**Crystals that contain gallium: mean nearest-neighbour distance, density and formation energy**

This table holds mean nearest-neighbour distance, density and formation energy for 15 crystals that contain gallium. The values come from PET-MAD-S 1.6+D3(BJ) calculations in UPET 0.3.1. The mean atomic mass is not a calculated result but follows from the formula.

```
crystal              mean nearest-neighbour distance (Å)  density (g/cm³)  formation energy (eV/atom)  mean atomic mass (u)
GaBiTeSe2 (R3m)                                   2.7900             6.95                       -0.37                   113
GaIn7Sb8 (P-4m2)                                  2.7882             5.70                       -0.20                   115
AlGa3In4Sb8 (I-4m2)                               2.7010             5.51                       -0.19                   104
LiGa2AgTe4 (I-4)                                  2.6522             5.37                       -0.54                    96
GaIn6As7 (R3m)                                    2.5864             5.59                       -0.36                    92
Ga3InSe4 (P3m1)                                   2.4994             5.21                       -0.67                    80
Ga2TeSe (P3m1)                                    2.4981             5.26                       -0.54                    87
Ga3In2As5 (I-4m2)                                 2.4925             5.49                       -0.39                    81
AlGa4Sb3AsP (P1)                                  2.4887             5.09                       -0.30                    78
Ga2InAs3 (Cm)                                     2.4714             5.45                       -0.38                    80
GaInS3 (R32)                                      2.4657             4.69                       -0.77                    56
Ga6InAs7 (R3m)                                    2.4508             5.40                       -0.42                    76
AlGa3TlP5 (R3m)                                   2.3716             4.63                       -0.39                    60
Al5GaP6 (P3m1)                                    2.3577             2.67                       -0.68                    33
AlGa6InN8 (Cm)                                    1.9358             6.00                       -0.75                    42
```

AlGa3In4Sb8 has the highest formation energy in the table (-0.19 eV/atom), and GaInS3 has the lowest (-0.77 eV/atom). The mean atomic mass tends to be higher where the formation energy is higher. Compare AlGa4Sb3AsP and LiGa2AgTe4: the formation energy is -0.30 eV/atom against -0.54 eV/atom, the mean atomic mass 78 u against 96 u, so AlGa4Sb3AsP combines a higher formation energy with a mean atomic mass that is lower. The formation energy averages -0.23 eV/atom over the 3 crystals that contain antimony and -0.52 eV/atom over all others.